### Calculated electron affinity and ionisation energy for films that contain zinc

Listed here are 16 films that contain zinc together with their electron affinity and ionisation energy, each obtained from an LDA calculation in VASP 6.6.1. Atomic positions and cells were taken from a prior relaxation with r2SCAN.

\begin{tabular}{lrrrr}
\hline
crystal & crystal structure & film & electron affinity (eV) & ionisation energy (eV) \\
\hline
Na2HfZnO4(010) & C2/m & 7.8 Å & 2.91 & 4.5 \\
Na4ZnCdS4(001) & I222 & 21.8 Å & 3.10 & 5.0 \\
ZnSn2O3(100) & C2/m & 13.3 Å & 3.29 & 4.9 \\
Zn2TeS(11-20) & R3m & 4.0 Å & 3.41 & 6.0 \\
ZnS(110) & zinc blende & 3.9 Å & 3.56 & 6.3 \\
MgZn2Te3(100) & Imm2 & 8.7 Å & 3.66 & 5.6 \\
SrZn2N2(11-20) & P-3m1 & 5.4 Å & 3.67 & 3.7 \\
MgZnTe2(11-20) & R3m & 6.6 Å & 3.77 & 5.7 \\
Zn2CdSe3(11-20) & P3m1 & 4.1 Å & 3.94 & 6.0 \\
ZnCd2Te2Se(010) & Imm2 & 4.4 Å & 4.05 & 5.5 \\
ZnHgSe2(11-20) & P3m1 & 4.1 Å & 4.15 & 6.1 \\
ZnCu2GeSe2S2(110) & Pmn2\_1 & 10.0 Å & 4.24 & 5.2 \\
MgZn2N2(11-20) & P-3m1 & 9.9 Å & 4.25 & 4.7 \\
Zn3Se2S(100) & Cmc2\_1 & 17.6 Å & 4.25 & 6.0 \\
Zn4TeSe2S(100) & I-42m & 14.2 Å & 4.29 & 5.0 \\
ZnSnAsP(010) & Cc & 8.1 Å & 4.67 & 5.2 \\
\hline
\end{tabular}

Of the crystals in the table, ZnS(110) has the highest ionisation energy, at 6.3 eV, and SrZn2N2(11-20) has the lowest, at 3.7 eV. Across these crystals, knowing the ionisation energy says little about the electron affinity. The crystals Zn2TeS(11-20) and ZnHgSe2(11-20) have nearly the same ionisation energy, 6.0 eV and 6.1 eV, but their electron affinity differs clearly, at 3.41 eV and 4.15 eV.